Computed band gap, volume per atom and density of crystals of space group I4/mmm that contain oxygen

The table lists band gap, volume per atom and density for 8 crystals of space group I4/mmm that contain oxygen, calculated at the LDA level with GPAW.

| crystal | band gap (eV) | volume per atom (Å³) | density (g/cm³) |
|---|---|---|---|
| Ca2GeO4 | 3.4 | 11.33 | 4.54 |
| Ba2HfO4 | 3.3 | 16.06 | 7.64 |
| Ba2ZrO4 | 3.0 | 16.17 | 6.31 |
| BaO2 | 1.9 | 15.69 | 5.97 |
| Hf2N2O | 1.8 | 16.76 | 7.94 |
| ZrPb2O4 | 1.7 | 14.97 | 9.03 |
| Ta2O5 | 1.5 | 18.32 | 5.72 |
| Zr2N2O | 1.5 | 16.97 | 4.43 |

- In general, the volume per atom is smaller where the band gap is larger.
- Ba2ZrO4 and ZrPb2O4 go against this tendency: Ba2ZrO4 has the larger band gap (3.0 eV against 1.7 eV), yet its volume per atom is larger (16.17 Å³ against 14.97 Å³).
- The 3 crystals that contain barium have a mean band gap of 2.7 eV, the others one of 2.0 eV.

Calculations with LDA usually underestimate band gaps compared with measurement.